## Crystals of space group C2/m: mean nearest-neighbour distance and band gap

This table gives 13 crystals of space group C2/m and their mean nearest-neighbour distance and band gap. All values come from MS2 calculations run in VASP 6.6.1.

```
crystal     mean nearest-neighbour distance (Å)  band gap (eV)
Ge6TeSe5                                   2.75          0.000
Mg5CdO6                                    2.10          3.203
Cs2PbSe3                                   2.95          1.394
Sr2HfSnO6                                  2.15          4.538
Se                                         2.61          0.000
Ba2PbBiO6                                  2.28          0.000
YAlInN3                                    2.13          1.655
CoNi3Si8                                   2.30          0.000
Sr2ZrHfO6                                  2.16          4.038
Au                                         2.82          0.000
Cr3Se4                                     2.53          0.000
Co2NiRuSi8                                 2.31          0.000
Zr2HfSiO8                                  1.91          2.786
```

The table shows a tendency. The larger the mean nearest-neighbour distance, the smaller the band gap, in most cases. The tendency does not hold for Cs2PbSe3 and Ba2PbBiO6. The mean nearest-neighbour distance of Cs2PbSe3 is larger: 2.95 Å against 2.28 Å. But its band gap is larger: 1.394 eV against 0.000 eV. YAlInN3 and Sr2ZrHfO6 show how the band gap can differ at a similar mean nearest-neighbour distance. The mean nearest-neighbour distance is 2.13 Å and 2.16 Å. The band gap is 1.655 eV and 4.038 eV.